The table holds calculated density of states near the Fermi level, elastic constant C44 and lattice parameter a for 21 crystals with the Heusler structure. All runs used PBE in the unnamed plane-wave code.

| crystal | DOS within 0.2 eV of the Fermi level (states/eV per atom) | C44 (GPa) | a (Å) |
|---|---|---|---|
| VCo2Si | 0.85 | 134 | 5.6730 |
| Al2CoCu | 0.54 | 110 | 5.8374 |
| LiAl2Co | 0.56 | 105 | 5.8597 |
| Al2CoRu | 0.52 | 122 | 5.8692 |
| Al2NiRu | 0.41 | 115 | 5.8976 |
| TiAlNi2 | 0.88 | 97 | 5.8982 |
| TiMn2Mo | 0.36 | 82 | 5.9497 |
| Al2CoPt | 0.30 | 104 | 5.9748 |
| Ni2CuSn | 0.57 | 86 | 5.9918 |
| Ni2CuSb | 0.54 | 76 | 5.9969 |
| LiNi2Sn | 0.64 | 71 | 6.0091 |
| LiZn2Ru | 0.47 | 75 | 6.0201 |
| VNi2Sn | 1.25 | 60 | 6.0496 |
| TiAlRu2 | 0.90 | 94 | 6.0889 |
| TiAl2Ni | 1.03 | 37 | 6.1017 |
| Zn2CuAu | 0.25 | 56 | 6.1743 |
| Li2TiAl | 0.60 | 72 | 6.1967 |
| Zn2AgAu | 0.24 | 52 | 6.3616 |
| Mg2ZnAg | 0.29 | 47 | 6.6389 |
| MnAg2Sn | 0.34 | 38 | 6.7002 |
| ZnIn2Ag | 0.40 | 4 | 7.0603 |

For elastic constant C44, the range runs from 4 GPa for ZnIn2Ag up to 134 GPa for VCo2Si. As a rule, the lattice parameter a is smaller where the elastic constant C44 is higher, with some exceptions. Compare TiAlRu2 with Ni2CuSb: TiAlRu2 has the higher elastic constant C44 (94 GPa versus 76 GPa), but a lattice parameter a (6.0889 Å) that is larger than that of Ni2CuSb (5.9969 Å). Zn2AgAu compared with TiAl2Ni is a further case. Its elastic constant C44 is higher (52 GPa vs. 37 GPa), and its lattice parameter a is nevertheless larger (6.3616 Å vs. 6.1017 Å). Averaged over the 4 crystals that contain silver, the elastic constant C44 is 35 GPa, against 88 GPa for the rest.